**Data on single layers: maximum atomic spin moment and work function**

For 10 single layers, the maximum atomic spin moment and work function were calculated with LDA using VASP, and the results are given below. Before these calculations, all structures had been relaxed with PBE.

```
crystal     max. spin moment of an atom (μB)  work function (eV)
NbFeS4                                   0.8                5.80
FeNiS2                                   0.9                4.93
HfVSe2S2                                 1.0                5.78
FeNi3S4                                  1.3                5.12
NbCrS4                                   2.2                5.90
CrSe2                                    2.4                5.64
CrPtSe4                                  2.6                5.69
MnFeP2Te6                                2.6                4.76
InFe3Cl4O4                               3.7                6.77
MnPTe3                                   3.8                4.68
```

MnPTe3 has the largest maximum atomic spin moment, 3.8 μB, while NbFeS4 has the smallest, 0.8 μB. Within this table, the work function does not follow the maximum atomic spin moment in any clear way. Splitting the table gives a mean maximum atomic spin moment of 1.2 μB for the 5 crystals that contain sulfur and 3.0 μB for all others.